**Calculated mean nearest-neighbour distance, density and formation energy of crystals that contain antimony**

The table below lists the mean nearest-neighbour distance, density and formation energy of 8 crystals that contain antimony, which I calculated with PBEsol in VASP 6.6.1. The column with the mean atomic mass is determined by the formula of each crystal rather than by the calculations.

```
crystal       structure  mean nearest-neighbour distance (Å)  mean atomic mass (u)  density (g/cm³)  formation energy (eV/atom)
Si3Sb4             P31c                               2.6116                 81.61            4.736                       0.314
AlGaInBiSb4        Aem2                               2.7412                113.44            5.602                       0.062
In7Sb6As            R3m                               2.7810                114.94            5.659                      −0.082
Sb4Te3Se3            C2                               2.7398                110.68            6.298                      −0.083
Al2GaInSb4           P1                               2.6746                 90.69            4.957                      −0.090
Ga5InSb2As4          Pm                               2.5020                 83.89            5.457                      −0.193
Al2In5SbAs6        Imm2                               2.5938                 85.67            5.186                      −0.217
Al5Ga2Sb2As5        R3m                               2.4888                 63.75            4.324                      −0.314
```

Sb4Te3Se3 has the highest density in the table, at 6.298 g/cm³, while the lowest density, 4.324 g/cm³, belongs to Al5Ga2Sb2As5. The density and the mean atomic mass mostly rise together in this table: a higher density usually goes with a higher mean atomic mass. This does not hold for Ga5InSb2As4 and Al2GaInSb4. Although the density of Ga5InSb2As4 is higher (5.457 g/cm³ compared with 4.957 g/cm³), its mean atomic mass of 83.89 u is lower than the 90.69 u of Al2GaInSb4. Although the atoms of Al2GaInSb4 are heavier on average, it is the less dense of the two because they take up more room: 30.38 Å³ per atom against 25.53 Å³ for Ga5InSb2As4.